### Crystals of three elements: density, formation energy and mean nearest-neighbour distance

The table below covers 11 crystals of three elements. The density, formation energy and mean nearest-neighbour distance in it were calculated with LDA, using SIESTA 5.4.2.

| crystal | density (g/cm³) | formation energy (eV/atom) | mean nearest-neighbour distance (Å) |
|---|---|---|---|
| TaCuO3 (R-3c) | 9.1 | -2.429 | 1.960 |
| Hf3VO8 (C222) | 7.8 | -3.668 | 1.967 |
| Ti7TaC4 (R3m) | 6.1 | -0.723 | 2.078 |
| ZrInN2 (P4/nmm) | 8.0 | -1.219 | 2.270 |
| NiPd2Si6 (Immm) | 5.5 | -0.317 | 2.366 |
| ZnHg4S5 (I-4m2) | 7.2 | -0.449 | 2.467 |
| Ca3CS (Pm-3m) | 2.5 | -0.701 | 2.587 |
| Y3TlC (Pm-3m) | 7.1 | -0.594 | 2.612 |
| Ni3Ag3Sn2 (P-4m2) | 10.3 | 0.003 | 2.642 |
| Al2BiSb (P4mm) | 6.1 | 0.062 | 2.788 |
| Cu2Ag5Sn5 (P3m1) | 9.1 | 0.194 | 2.814 |

If you try to match mean nearest-neighbour distance against density, nothing systematic comes out here. For the density, the 3 crystals that contain carbon give a mean of 5.2 g/cm³, and all the others a mean of 7.9 g/cm³.

With LDA, volumes usually come out slightly smaller than measured ones, which makes the densities slightly too high.